For 8 crystals that contain germanium, the table gives the effective electron mass and refractive index calculated with r2SCAN in the unnamed plane-wave code.

```json
[
  {"crystal": "Li2GeF6", "structure": "P321", "electron mass (mₑ)": 0.81, "long-wavelength refractive index": 1.428},
  {"crystal": "Si3Ge3N8", "structure": "Cc", "electron mass (mₑ)": 0.37, "long-wavelength refractive index": 2.090},
  {"crystal": "Si3Ge2SnN8", "structure": "Cc", "electron mass (mₑ)": 0.36, "long-wavelength refractive index": 2.124},
  {"crystal": "HfSi3Ge2N8", "structure": "Cc", "electron mass (mₑ)": 0.42, "long-wavelength refractive index": 2.153},
  {"crystal": "Si3GeSn2N8", "structure": "Cc", "electron mass (mₑ)": 0.38, "long-wavelength refractive index": 2.164},
  {"crystal": "Si6GeSn5N16", "structure": "P1", "electron mass (mₑ)": 0.35, "long-wavelength refractive index": 2.188},
  {"crystal": "Si2GeSn3N8", "structure": "Cm", "electron mass (mₑ)": 0.25, "long-wavelength refractive index": 2.518},
  {"crystal": "GeC", "structure": "P6_3mc", "electron mass (mₑ)": 0.36, "long-wavelength refractive index": 2.754}
]
```

With 2.754, GeC has the highest refractive index listed, while Li2GeF6 has the lowest at 1.428. In most cases, the crystals whose refractive index is higher have a smaller effective electron mass. HfSi3Ge2N8 and Si3Ge3N8 go against this tendency. The refractive index of HfSi3Ge2N8 is higher (2.153 against 2.090), but its effective electron mass is larger (0.42 mₑ against 0.37 mₑ).